# Computed bulk modulus and lattice parameter a of selected crystals with the cubic Laves structure that contain aluminium

The bulk modulus and lattice parameter a of 7 crystals with the cubic Laves structure that contain aluminium are given in the table below. None of these values is measured: each was calculated with r2SCAN in VASP.

```
crystal  bulk modulus (GPa)  a (Å)
ScAl2                    95   7.55
LuAl2                    93   7.71
YAl2                     86   7.85
CaAl2                    60   7.99
LaAl2                    70   8.12
SrAl2                    52   8.26
BaAl2                    44   8.50
```

The bulk modulus ranges from 44 GPa for BaAl2 up to 95 GPa for ScAl2. There is a general tendency for the bulk modulus to be lower where the lattice parameter a is larger. One exception concerns LaAl2 and CaAl2. The lattice parameter a is larger for LaAl2 (8.12 Å) than for CaAl2 (7.99 Å), while the bulk modulus of LaAl2, at 70 GPa, is higher than that of CaAl2, at 60 GPa. The bulk modulus decreases steadily along the series CaAl2 60 GPa, SrAl2 52 GPa, BaAl2 44 GPa, in which a single element is swapped for the one below it in the periodic table.